Calculated Young's modulus, bulk modulus and formation energy of crystals that contain selenium

The table reports Young's modulus, bulk modulus and formation energy for 10 crystals that contain selenium. These values were not measured but calculated, with PET-OMat-S+D3(BJ) in UPET.

| crystal | structure | Young's modulus (GPa) | bulk modulus (GPa) | formation energy (eV/atom) |
|---|---|---|---|---|
| As3PSe6 | Pm | 44 | 31 | -0.0899 |
| Sb3As5Se12 | Pm | 27 | 27 | -0.1498 |
| Bi4AsTe3SeBr | Cm | 42 | 34 | -0.2426 |
| AlGa3Te2Se2 | P3m1 | 43 | 28 | -0.4318 |
| Cd4Te2SeS | Pmm2 | 36 | 46 | -0.4633 |
| Sn4SeS7 | P3m1 | 56 | 36 | -0.5212 |
| Al2GaSe2S | Cm | 48 | 32 | -0.6882 |
| Al3GaCd2Se8 | C2 | 53 | 38 | -0.7263 |
| Mo2TeSeS2 | Cm | 97 | 61 | -0.7285 |
| Mg3Zn3TeSe5 | P31m | 50 | 53 | -0.8775 |

Across the table, a higher bulk modulus mostly coincides with a lower formation energy. Counter to the trend, Cd4Te2SeS shows a formation energy of -0.4633 eV/atom, which is higher than the -0.6882 eV/atom found for Al2GaSe2S, even though Cd4Te2SeS has the higher bulk modulus (46 GPa against 32 GPa). A mean formation energy of -0.1608 eV/atom is obtained for the 3 crystals that contain arsenic, and one of -0.6338 eV/atom for the rest.